# Computed work function and density of states near the Fermi level for films that contain aluminium

Using MS2 in GPAW, we computed the work function and density of states near the Fermi level of 15 films that contain aluminium. The table summarizes what came out. Structural relaxation was done separately, with PBEsol, ahead of the calculations reported here.

\begin{tabular}{lrrrr}
\hline
crystal & crystal structure & film & work function (eV) & DOS within 0.2 eV of the Fermi level (states/eV per atom) \\
\hline
AlAg(11-20) & WC type & 10.2 Å & 4.1 & 0.28 \\
Al4Cu3Pt2(110) & – & 12 Å, Pt at the surface & 4.8 & 0.31 \\
AlIr(110) & – & 11 Å, Al at the surface & 5.1 & 0.32 \\
Al2Cu(110) & – & 12 Å, Al at the surface & 4.5 & 0.34 \\
Sr2Ca3Al5Si5(11-20) & – & 10 Å, Sr at the surface & 3.8 & 0.42 \\
AlFe(110) & CsCl type & 10.1 Å & 4.6 & 0.45 \\
Ba2Ca3Al5Si5(11-20) & – & 10 Å, Ba at the surface & 3.3 & 0.45 \\
TaAlGa2(100) & – & 8 Å, Al at the surface & 4.5 & 0.48 \\
Al4CoRu(11-20) & R-3m & 6.1 Å & 4.5 & 0.50 \\
AlCu2Ir(110) & – & 8 Å, Ir at the surface & 5.0 & 0.50 \\
AlAs(001) & rock salt & 7.9 Å & 4.8 & 0.51 \\
Ta2AlC(11-20) & R-3m & 6.2 Å & 3.8 & 0.51 \\
Al3Pt2Ir5(110) & – & 11 Å, Pt at the surface & 5.7 & 0.53 \\
AlGaIrRu(110) & P4mm & 8.5 Å & 4.9 & 0.66 \\
Sc3Zr3Al2(111) & – & 10 Å, Zr at the surface & 4.1 & 1.24 \\
\hline
\end{tabular}

The density of states near the Fermi level spans a range from 0.28 states/eV per atom for AlAg(11-20) up to 1.24 states/eV per atom for Sc3Zr3Al2(111). The work function and the density of states near the Fermi level of these crystals do not follow each other in any clear way.